# Table of density and density of states near the Fermi level for crystals that contain nitrogen

The table below lists the density and density of states near the Fermi level of 8 crystals that contain nitrogen. All values were calculated with AM05 in SIESTA.

```
crystal    structure  density (g/cm³)  DOS within 0.2 eV of the Fermi level (states/eV per atom)
Cu2NCl          P3m1              5.2                                                        0.9
ScV2IN2        P-6m2              6.1                                                        0.7
AlMoN2      P6_3/mmc              6.7                                                        0.3
TiNb3N4         R-3m              7.8                                                        0.4
Ga3InSbN3         Cm              5.3                                                        0.2
Zr2TiNbN4       Pmmm              7.2                                                        0.4
Ta3NbN2         P3m1             13.9                                                        0.4
VMoN2         P4/mmm              7.8                                                        0.8
```

In this table there is no clear relation between the density and the density of states near the Fermi level. Of the crystals in the table, 3 contain niobium. Their mean density is 9.6 g/cm³, while the others average 6.2 g/cm³. The density is highest for Ta3NbN2 (13.9 g/cm³) and lowest for Cu2NCl (5.2 g/cm³).